# Mean nearest-neighbour distance and Debye temperature of crystals with the cubic perovskite structure

For 9 crystals with the cubic perovskite structure I calculated the mean nearest-neighbour distance and Debye temperature with PBEsol, using SIESTA. The results are in the table below.

| crystal | mean nearest-neighbour distance (Å) | elastic Debye temperature (K) |
|---|---|---|
| KMgF3 | 2.1730 | 560.8 |
| KZnF3 | 2.1987 | 436.7 |
| HfPbO3 | 2.2294 | 422.3 |
| BaSnO3 | 2.2493 | 508.5 |
| KMnF3 | 2.2549 | 383.3 |
| NaAgF3 | 2.3251 | 261.6 |
| CsCdF3 | 2.4142 | 270.2 |
| CsCdCl3 | 2.8011 | 230.0 |
| CsCdBr3 | 2.9480 | 180.4 |

Debye temperature ranges from 180.4 K for CsCdBr3 up to 560.8 K for KMgF3. Where the Debye temperature is higher, the mean nearest-neighbour distance is usually smaller. BaSnO3 does not fit the trend. Compared with KZnF3, its Debye temperature is higher (508.5 K against 436.7 K), while its mean nearest-neighbour distance is larger (2.2493 Å against 2.1987 Å). For the crystals that contain cadmium, 3 in all, the Debye temperature averages 226.9 K. For the remaining ones it averages 428.9 K.